# Computed formation energy, density, density of states near the Fermi level and volume per atom for crystals that contain germanium

What the table holds is the formation energy, density, density of states near the Fermi level and volume per atom of 10 crystals that contain germanium, and every value comes from a PBEsol calculation run in VASP.

```
crystal      structure  formation energy (eV/atom)  density (g/cm³)  DOS within 0.2 eV of the Fermi level (states/eV per atom)  volume per atom (Å³)
ZrPt3Si3Ge          Pm                      -0.611           10.964                                                        0.4                  15.8
TaW2Si3Ge3        I4mm                      -0.266           10.858                                                        0.2                  14.5
MnCo3Ge3Pb          R3                       0.013            9.959                                                        0.7                  13.7
Zn2NiAuGe2         R3m                      -0.140            8.960                                                        0.4                  16.4
GaFe6Ge2         P-62m                      -0.092            8.543                                                        0.9                  11.9
ScAgGe           P-62m                      -0.635            6.990                                                        0.2                  17.9
Ti3Ni3Si2Ge      P-62m                      -0.814            6.332                                                        0.6                  13.1
VSiGe           P4/nmm                      -0.361            6.260                                                        0.4                  13.4
Si2Ge3C           Imm2                       0.328            4.497                                                        0.1                  17.6
SiGeC             Imma                       0.675            4.255                                                        0.2                  14.7
```

There's a trend here: go to a larger volume per atom and the density of states near the Fermi level tends to be lower. Take Zn2NiAuGe2 and TaW2Si3Ge3, though. The volume per atom of Zn2NiAuGe2 is larger, 16.4 Å³ to 14.5 Å³, but its density of states near the Fermi level, at 0.4 states/eV per atom, is higher than the 0.2 states/eV per atom of TaW2Si3Ge3. Split the table into the 6 crystals that contain silicon and the others, and the mean density of states near the Fermi level is 0.3 states/eV per atom for the first group and 0.6 states/eV per atom for the second. Of all the crystals here, GaFe6Ge2 gives the highest density of states near the Fermi level, 0.9 states/eV per atom, and Si2Ge3C the lowest density of states near the Fermi level, 0.1 states/eV per atom.

Calculations like these do not tell us whether every one of these crystals can actually be made, and some exist only on paper.